Survey of maximum atomic spin moment and gap between filled and empty levels in point defects in crystals that contain molybdenum

Listed below are 17 point defects in crystals that contain molybdenum with their maximum atomic spin moment and gap between filled and empty levels. All values were computed with HSE06 using VASP. All structures had been relaxed with rev-vdW-DF2 before these calculations.

| crystal | crystal structure | defect | max. spin moment of an atom (μB) | gap between filled and empty levels (eV) |
|---|---|---|---|---|
| WMoTe3Se | P3m1 | Li interstitial, cell of 25 atoms | 0.462 | 0.000 |
| WMoTe4 | P-6m2 | Al-doped, cell of 24 atoms | 0.295 | 0.000 |
| WMoTeS3 | P3m1 | Mo-on-Te antisite, cell of 24 atoms | 1.786 | 0.031 |
| Mo2Te3S | P3m1 | S interstitial, cell of 25 atoms | 0.000 | 0.071 |
| WMoTe2S2 | P-6m2 | Cl-doped, cell of 24 atoms | 0.572 | 0.140 |
| MoTeSe | P-6m2 | Se-on-Mo antisite (next to 6 Se), cell of 24 atoms | 0.017 | 0.247 |
| WMoSe3S | P3m1 | W-on-Se antisite (site 2 of 3), cell of 24 atoms | 1.455 | 0.322 |
| WMoTe3S | P3m1 | Br-doped, +2.4% biaxial strain in the (0001) plane, cell of 24 atoms | 1.045 | 0.326 |
| Mo2TeSe3 | P3m1 | F interstitial, cell of 25 atoms | 0.220 | 0.359 |
| MoTe2 | R3m | 8.33% Fe | 2.835 | 0.405 |
| WMoTe2Se2 | P3m1 | Mo-on-Te antisite (next to 3 Mo), cell of 24 atoms | 1.879 | 0.594 |
| W3MoSe4S4 | Pmm2 | W-on-S antisite (next to 1 Mo and 2 W), cell of 24 atoms | 1.811 | 0.706 |
| WMoSe4 | P-6m2 | Mo-on-Se antisite (next to 3 W), cell of 24 atoms | 1.916 | 0.745 |
| WMoSe2S2 | P-6m2 | Mo-on-Se antisite, cell of 24 atoms | 2.048 | 0.776 |
| MoSeS | P6_3mc | Mo-on-S antisite, cell of 24 atoms | 2.120 | 0.842 |
| WMo3Se8 | Pmm2 | Mo-on-Se antisite (site 1 of 4), cell of 24 atoms | 2.146 | 0.885 |
| MoS2 | P6_3/mmc | Mo-on-S antisite, cell of 24 atoms | 2.128 | 1.097 |

The Mo-on-Te antisite in WMoTeS3 and the W-on-S antisite in W3MoSe4S4 have nearly the same maximum atomic spin moment, 1.786 μB and 1.811 μB, but clearly different gaps between filled and empty levels, 0.031 eV and 0.706 eV. Crystals with a larger maximum atomic spin moment tend to have a larger gap between filled and empty levels as well.

The trend does not hold for the Mo-on-Te antisite in WMoTeS3 against the F interstitial in Mo2TeSe3. Although the Mo-on-Te antisite in WMoTeS3 has a larger maximum atomic spin moment, 1.786 μB compared with 0.220 μB, its gap between filled and empty levels of 0.031 eV is smaller than the 0.359 eV of the F interstitial in Mo2TeSe3. MoTe2 with 8.33% Fe and the Mo-on-Se antisite in WMoSe2S2 form a further exception. Although MoTe2 with 8.33% Fe has a larger maximum atomic spin moment (2.835 μB, compared with 2.048 μB for the Mo-on-Se antisite in WMoSe2S2), its gap between filled and empty levels is smaller: 0.405 eV, compared with 0.776 eV. For the 10 entries that contain tellurium, the mean gap between filled and empty levels comes to 0.217 eV. For the rest it is 0.768 eV.